Crystals of space group Pm-3m that contain oxygen: density and mean nearest-neighbour distance

Computed with SevenNet-l3i5 (SevenNet): density and mean nearest-neighbour distance for 9 crystals of space group Pm-3m that contain oxygen. Mean atomic mass comes straight from the formula, not from the calculations.

| crystal | density (g/cm³) | mean nearest-neighbour distance (Å) | mean atomic mass (u) |
|---|---|---|---|
| Mg3CdO4 | 4.71 | 2.2238 | 31 |
| Zr3VO8 | 5.75 | 2.1680 | 38 |
| Zn3CuO4 | 6.71 | 2.1551 | 40 |
| Zr3SnO8 | 6.32 | 2.2311 | 43 |
| Zr3HfO8 | 7.13 | 2.2121 | 48 |
| ZnSn3O4 | 6.63 | 2.4774 | 61 |
| Ca3PbO | 4.90 | 2.6426 | 69 |
| Sr3PbO | 5.67 | 2.8264 | 97 |
| Ba3PbO | 6.15 | 3.0079 | 127 |

Crystals with a larger mean nearest-neighbour distance mostly have a higher mean atomic mass too. Compare Mg3CdO4 and Zn3CuO4: the mean nearest-neighbour distance of Mg3CdO4 is larger (2.2238 Å against 2.1551 Å), while its mean atomic mass is lower (31 u against 40 u). Down the group, the mean nearest-neighbour distance goes up step by step (Ca3PbO 2.6426 Å, Sr3PbO 2.8264 Å, Ba3PbO 3.0079 Å).